**Crystals of four elements and their calculated effective electron mass and minimum direct gap**

The table below lists the effective electron mass and minimum direct gap of 13 crystals of four elements, calculated with rSCAN in VASP. Structural relaxation had been carried out beforehand with PBEsol, and the resulting structures were used without further change. It should be kept in mind that the mean atomic mass follows from the formula and is therefore not an outcome of the calculations.

| crystal | electron mass (mₑ) | minimum direct gap (eV) | mean atomic mass (u) |
|---|---|---|---|
| Pt4Te3SeS4 (R3m) | 0.374 | 0.880 | 114 |
| Zn2CdTe2Se (I-4m2) | 0.106 | 1.344 | 96 |
| BaSrHf2O6 (P4/mmm) | 0.482 | 4.532 | 68 |
| Be2Cd4Se3S3 (P3m1) | 0.187 | 1.489 | 67 |
| AlGa2SbP2 (Cm) | 0.261 | 1.131 | 58 |
| MgZn4Se2S3 (R3m) | 0.187 | 2.285 | 54 |
| BaSrZr2O6 (P4/mmm) | 0.510 | 4.077 | 50 |
| In2SiGeO7 (Cm) | 0.319 | 3.159 | 40 |
| Li2TaNbO6 (C2) | 1.806 | 4.206 | 38 |
| Al3Ga3InN7 (Cm) | 0.232 | 2.256 | 36 |
| SiGe2SnO8 (Pm) | 0.277 | 2.447 | 35 |
| Ca2ZrTiO6 (Amm2) | 0.863 | 3.264 | 32 |
| K3NaS2O8 (P-3m1) | 0.509 | 6.367 | 24 |

The largest effective electron mass in the table belongs to Li2TaNbO6, at 1.806 mₑ, while the smallest is that of Zn2CdTe2Se, at 0.106 mₑ. A tendency can be observed for the effective electron mass to be larger in crystals whose minimum direct gap is larger, though not without exceptions. The tendency does not hold for MgZn4Se2S3 and Pt4Te3SeS4. The minimum direct gap is 2.285 eV for MgZn4Se2S3 and 0.880 eV for Pt4Te3SeS4, but the effective electron mass of MgZn4Se2S3, 0.187 mₑ, is smaller than the 0.374 mₑ of Pt4Te3SeS4. Among the 7 crystals that contain oxygen, the effective electron mass averages 0.681 mₑ, whereas the remaining crystals average 0.225 mₑ.